Results for crystals that contain molybdenum: basal-plane phonon-limited resistivity at 300 K and density of states near the Fermi level

Below are the basal-plane phonon-limited resistivity at 300 K and density of states near the Fermi level of 12 crystals that contain molybdenum. None of these values is measured: each was calculated with PBEsol, using the unnamed plane-wave code.

| crystal | structure | basal-plane phonon-limited resistivity at 300 K (μΩ cm) | DOS within 0.2 eV of the Fermi level (states/eV per atom) |
|---|---|---|---|
| VMoC | I-4m2 | 33.52 | 0.701 |
| TaVMoP3 | P3m1 | 20.95 | 0.410 |
| Mo3B2 | P4/mbm | 17.73 | 0.486 |
| MoP | WC type | 11.49 | 0.383 |
| Ru3Mo | P6_3/mmc | 25.49 | 0.989 |
| HfVMoC2 | R3m | 21.70 | 0.313 |
| TaMoCO | P3m1 | 49.42 | 0.517 |
| Mo2C | P-31m | 40.03 | 0.641 |
| Al2W5Mo | P-4m2 | 23.65 | 0.422 |
| AlWMo2 | P4_2/mmc | 18.82 | 0.438 |
| Ti2AlMo | P4/mmm | 22.70 | 0.660 |
| W3Mo2C5 | P-6m2 | 8.88 | 0.178 |

The density of states near the Fermi level ranges from 0.178 states/eV per atom for W3Mo2C5 to 0.989 states/eV per atom for Ru3Mo. If the crystals are compared in pairs, the one with the higher basal-plane phonon-limited resistivity at 300 K usually also has the higher density of states near the Fermi level. The trend does not hold everywhere. Compare HfVMoC2 and Mo3B2, with a basal-plane phonon-limited resistivity at 300 K of 21.70 μΩ cm and 17.73 μΩ cm respectively. Although HfVMoC2 has the higher basal-plane phonon-limited resistivity at 300 K, its density of states near the Fermi level of 0.313 states/eV per atom is lower than the 0.486 states/eV per atom found for Mo3B2. For the 3 crystals that contain tungsten, the mean density of states near the Fermi level comes to 0.346 states/eV per atom. For all other crystals it is 0.567 states/eV per atom.